What follows is a table of 10 crystals that contain barium. The Poisson's ratio, band gap, shear modulus and mean nearest-neighbour distance given for each were calculated in VASP 6.6.1 with PBEsol.

```
crystal      structure  Poisson's ratio  band gap (eV)  shear modulus (GPa)  mean nearest-neighbour distance (Å)
BaSrScTaO6       F-43m            0.249           3.07                 99.0                                 2.18
BaCaHf2O6       P4/mmm            0.269           3.56                 95.2                                 2.22
BaSrCu2S2F2       P4mm            0.293           1.66                 35.0                                 2.43
BaMg2P2          P-3m1            0.210           1.09                 39.5                                 2.75
BaMgS2            R-3m            0.301           1.73                 26.4                                 2.81
BaMg2As2         P-3m1            0.212           1.04                 35.0                                 2.82
BaSrIN             R3m            0.280           1.49                 21.9                                 2.88
BaSnS2            R-3m            0.288           1.21                 26.1                                 3.01
BaLiSb           P-6m2            0.222           0.58                 21.8                                 3.04
BaLi         CsCl type            0.223           0.00                  7.2                                 3.75
```

Of all the crystals in the table, BaCaHf2O6 has the largest band gap, 3.56 eV, and BaLi the smallest, 0.00 eV. A larger mean nearest-neighbour distance mostly goes together with a smaller band gap in this table, although some crystals depart from this. The tendency does not hold for BaSrIN and BaMg2P2. Here the crystal with the larger mean nearest-neighbour distance, BaSrIN (2.88 Å against 2.75 Å), has the larger band gap: 1.49 eV against 1.09 eV. Another departure concerns BaSnS2 and BaMg2As2. Although BaSnS2 has the larger mean nearest-neighbour distance of the two, 3.01 Å as opposed to 2.82 Å, it shows the larger band gap: 1.21 eV against 1.04 eV for BaMg2As2.